This table covers 13 crystals that contain indium. Its columns show the minimum direct gap and volume per atom. Each value is the result of a calculation with PBEsol, done in VASP.

```
crystal            minimum direct gap (eV)  volume per atom (Å³)
Al3InAs2P2 (R3m)                      1.65                22.867
CsInMo2O8 (P-3m1)                     4.16                20.032
InAsO4 (P3_121)                       2.46                15.064
TaVIn2O8 (Amm2)                       3.22                14.187
Al3GaIn4N8 (P3m1)                     0.54                13.030
In4SiO8 (C2/m)                        1.40                12.981
AlIn3Cu4O8 (C2/m)                     0.73                12.749
Sc3InO6 (R-3)                         3.94                11.891
ScAlIn2O6 (P-6m2)                     2.42                11.884
ScNb2InO8 (P2)                        3.38                11.798
LiInW2O8 (C2/c)                       3.17                11.544
Ga4InN5 (R-3m)                        0.89                10.040
InBN2 (Pmn2_1)                        1.11                 9.790
```

At the top for volume per atom stands Al3InAs2P2, with 22.867 Å³. At the bottom stands InBN2, with 9.790 Å³. The volume per atom and the minimum direct gap vary here without a clear connection. The 3 crystals that contain nitrogen have a mean volume per atom of 10.953 Å³. The others average 14.500 Å³. By volume per atom, Sc3InO6 and ScAlIn2O6 are almost twins, at 11.891 Å³ and 11.884 Å³. By minimum direct gap they are not. It is 3.94 eV for Sc3InO6 and 2.42 eV for ScAlIn2O6.